Crystals of space group P4/nmm that contain molybdenum, with calculated formation energy and lattice parameter c

Listed here are 6 crystals of space group P4/nmm that contain molybdenum together with their formation energy and lattice parameter c. The values were computed with PBE in SIESTA 5.4.2.

```
crystal  formation energy (eV/atom)   c (Å)
WMo                         -0.0052  6.3581
AgMo                         0.4237  6.4677
TaMo                        -0.1316  6.5439
ReMoO6                      -1.7956  7.6884
WMoO6                       -2.1263  8.1228
MoSiGe                      -0.2927  8.1420
```

In general, the formation energy is lower where the lattice parameter c is larger. AgMo and WMo do not follow the tendency. The lattice parameter c is 6.4677 Å for AgMo and 6.3581 Å for WMo, so larger for AgMo, while the formation energy of AgMo (0.4237 eV/atom) is higher than that of WMo (-0.0052 eV/atom).

Of all entries, AgMo has the highest formation energy (0.4237 eV/atom) and WMoO6 the lowest (-2.1263 eV/atom). WMoO6 and MoSiGe have nearly the same lattice parameter c (8.1228 Å and 8.1420 Å) but clearly different values of formation energy (-2.1263 eV/atom and -0.2927 eV/atom).